## Table of volume per atom and density for crystals of space group Cm that contain phosphorus

The volume per atom and density of 16 crystals of space group Cm that contain phosphorus are given below. These values come from calculations with PET-OMAD-S in UPET 0.3.1.

| crystal | volume per atom (Å³) | density (g/cm³) |
|---|---|---|
| Nb4AsP3 | 15.986 | 7.005 |
| Mg2Be4P3N | 12.629 | 2.519 |
| Al3Ga3InP7 | 20.945 | 3.521 |
| Ba3Pd6SbAs2P3 | 21.193 | 7.391 |
| AlIn4As4P | 26.433 | 5.132 |
| Nb2As3P | 17.291 | 7.067 |
| Al3In5AsP7 | 23.711 | 4.144 |
| Ga8AsP7 | 20.458 | 4.310 |
| Al3GaP4 | 20.379 | 2.797 |
| Ga2AsP | 21.353 | 4.770 |
| Al3Sb2P | 25.816 | 3.810 |
| AlGa7As5P3 | 21.724 | 4.694 |
| GaInAsP | 24.053 | 5.013 |
| Ta3Nb3As2P4 | 16.038 | 9.450 |
| Ga7InAs3P5 | 21.697 | 4.700 |
| Al2Ga3InAs4P2 | 22.715 | 4.505 |

The highest density in the table belongs to Ta3Nb3As2P4, at 9.450 g/cm³. The lowest belongs to Mg2Be4P3N, at 2.519 g/cm³. Plotting the volume per atom against the density would give a scattered picture. In this table the two show no clear connection. Density is the mean atomic mass divided by the volume per atom. With the mass in u and the volume in Å³, we multiply by 1.6605 to get g/cm³. Consider only the 3 crystals that contain niobium. Their mean density comes to 7.841 g/cm³. The remaining crystals give a mean of 4.408 g/cm³.

These results do not show which crystals can actually be made. Some of the crystals are known only from calculations.